The table below lists the elastic constant C44 and volume per atom of 17 crystals with the Heusler structure, as calculated with PET-OMAD-S in UPET 0.3.1.

```
crystal  C44 (GPa)  volume per atom (Å³)
YAg2Sn        37.1                 20.60
MgScAg2       47.0                 18.40
AuPd2Bi       44.0                 17.70
AgPd2Bi       50.1                 17.62
LiIn2Pt       57.1                 17.27
ScAlAu2       35.5                 17.20
MgAg2Au       61.3                 17.00
HfGaPd2       22.8                 15.93
LiTa2Mo       70.9                 15.70
ZrInNi2       73.1                 15.12
NbAlRu2      123.4                 14.35
MgInNi2       83.3                 14.19
TiNi2Sn       73.3                 13.76
Ga2IrRu       97.6                 13.49
LiGa2Rh       83.2                 13.39
LiNi2Sn       72.2                 12.94
Ga2CoRu       97.5                 12.45
```

On the whole, the crystals with the higher elastic constant C44 are those with the smaller volume per atom. Compare NbAlRu2 with LiNi2Sn. The elastic constant C44 is higher for NbAlRu2 (123.4 GPa, against 72.2 GPa), while the volume per atom of NbAlRu2 is larger (14.35 Å³, against 12.94 Å³). Another case that does not follow the tendency concerns MgScAg2 and HfGaPd2. MgScAg2 has the higher elastic constant C44 of the two (47.0 GPa compared with 22.8 GPa), whereas its volume per atom is larger, at 18.40 Å³ compared with 15.93 Å³ for HfGaPd2. The volume per atom is largest for YAg2Sn, at 20.60 Å³, and smallest for Ga2CoRu, at 12.45 Å³.